Calculated elastic constant C44 and elastic constant C13 for a set of crystals that contain scandium

Below are 7 crystals that contain scandium with their elastic constant C44 and elastic constant C13. The values were calculated with PET-OMat-S, using UPET 0.3.1.

\begin{tabular}{lrrr}
\hline
crystal & structure & C44 (GPa) & C13 (GPa) \\
\hline
LuScMn2O6 & P-3m1 & 96 & 126 \\
ScTaC2 & R-3m & 173 & 121 \\
ScInN2 & P4/mmm & 121 & 120 \\
Sc3V3N8 & P-6 & 25 & 98 \\
ScNbMnCo & P4mm & 42 & 77 \\
Sc2AlAg5 & R-3m & 19 & 57 \\
Sc3N2 & R-3m & 4 & 37 \\
\hline
\end{tabular}

Crystals with a higher elastic constant C13 mostly have a higher elastic constant C44 as well, though not without exceptions. Compare LuScMn2O6 with ScTaC2: elastic constant C13 126 GPa against 121 GPa, elastic constant C44 96 GPa against 173 GPa. The elastic constant C13 of LuScMn2O6 is higher, and still its elastic constant C44 is lower. The elastic constant C13 is highest for LuScMn2O6 (126 GPa) and lowest for Sc3N2 (37 GPa).